## Table of maximum zone-centre phonon frequency without LO shift and band gap for crystals of space group P3m1

Below are the maximum zone-centre phonon frequency without LO shift and band gap of 8 crystals of space group P3m1. The calculations used r2SCAN as implemented in GPAW.

```
crystal     max. phonon at Γ, no LO shift (cm⁻¹)  band gap (eV)
ZnCdHgTe3                                    175          0.604
ZnCdHgSe3                                    216          0.426
MgZnPI                                       389          1.294
Al3Ga3As5P                                   440          1.532
Zn3BeTe4                                     461          2.138
Si3Ge2Sn                                     470          0.453
TaGe2B                                       558          0.000
SrGaSiH                                     1164          0.727
```

Sorting the rows by maximum zone-centre phonon frequency without LO shift leaves the band gap without any recognisable pattern. Zn3BeTe4 and Si3Ge2Sn have nearly the same maximum zone-centre phonon frequency without LO shift, 461 cm⁻¹ and 470 cm⁻¹, but clearly different band gaps: 2.138 eV and 0.453 eV.